The table lists the estimated Vickers hardness and mean nearest-neighbour distance of 14 crystals of space group Cm, calculated with MACE-MPA-0 in MACE. Mean atomic mass comes from the formula, not from the calculations.

| crystal | estimated Vickers hardness (GPa) | mean nearest-neighbour distance (Å) | mean atomic mass (u) |
|---|---|---|---|
| AlGa2InSb4 | 3.5 | 2.7008 | 96.0 |
| Ga2In4AsP5 | 4.7 | 2.4672 | 69.0 |
| AlIn6As7 | 3.3 | 2.6191 | 88.6 |
| AlGaPN | 7.1 | 2.0712 | 35.4 |
| Si5Sn2C3 | 6.8 | 2.0546 | 41.4 |
| AlGa2In2Sb2As3 | 3.7 | 2.5619 | 86.4 |
| GaIn2As2P | 3.9 | 2.5147 | 80.0 |
| Si4GeSn | 4.2 | 2.4014 | 50.6 |
| AlGa2BSb4 | 3.8 | 2.4997 | 83.0 |
| Al3In2SbAs4 | 3.8 | 2.5304 | 73.2 |
| Si7Ge8Sn | 5.6 | 2.4226 | 56.0 |
| Si11Sn | 5.0 | 2.3848 | 35.6 |
| Ge7Sn | 5.6 | 2.4982 | 78.4 |
| AlGa3In2As5P | 4.3 | 2.4933 | 72.6 |

The estimated Vickers hardness tends to be lower where the mean nearest-neighbour distance is larger. Ge7Sn runs against this: its mean nearest-neighbour distance is larger than that of Si4GeSn (2.4982 Å against 2.4014 Å), but its estimated Vickers hardness is higher (5.6 GPa against 4.2 GPa).

Calculations of this kind do not show whether all of these crystals can be made, and some exist only on paper.